The change in volume per atom, distance to the site's neighbours and density of states near the Fermi level of point defects in crystals that contain titanium

For a first look at point defects in crystals that contain titanium, the table shows the change in volume per atom, distance to the site's neighbours and density of states near the Fermi level of 6 of them, as calculated with optPBE-vdW in VASP.

| crystal | crystal structure | defect | change in volume (%) | mean distance to neighbours (Å) | DOS within 0.4 eV of the Fermi level (states/eV per atom) |
|---|---|---|---|---|---|
| Ti2In5 | P4/mbm | Cd-doped, cell of 28 atoms | −0.1 | 3.0841 | 0.7 |
| TiPd2 | I4/mmm | Ni-doped, cell of 27 atoms | −1.0 | 2.8935 | 0.7 |
| Ti3In | P6_3/mmc | Ga-doped, cell of 24 atoms | −1.7 | 2.8844 | 1.3 |
| Ti | hcp | Al-doped, cell of 36 atoms | −0.3 | 2.8785 | 1.3 |
| TiAl3 | Cu3Au type | Hf-doped, cell of 32 atoms | 1.1 | 2.8637 | 0.6 |
| Ti2GaN | P6_3/mmc | 12.5% C | 0.6 | 2.1051 | 0.5 |

As a general tendency, the density of states near the Fermi level is lower where the change in volume per atom is larger. Here is one case that does not fit: the change in volume per atom is −0.3 % for Al-doped Ti and −1.0 % for Ni-doped TiPd2, while the density of states near the Fermi level is 1.3 states/eV per atom for Al-doped Ti and 0.7 states/eV per atom for Ni-doped TiPd2, so Al-doped Ti has the higher density of states near the Fermi level of the two.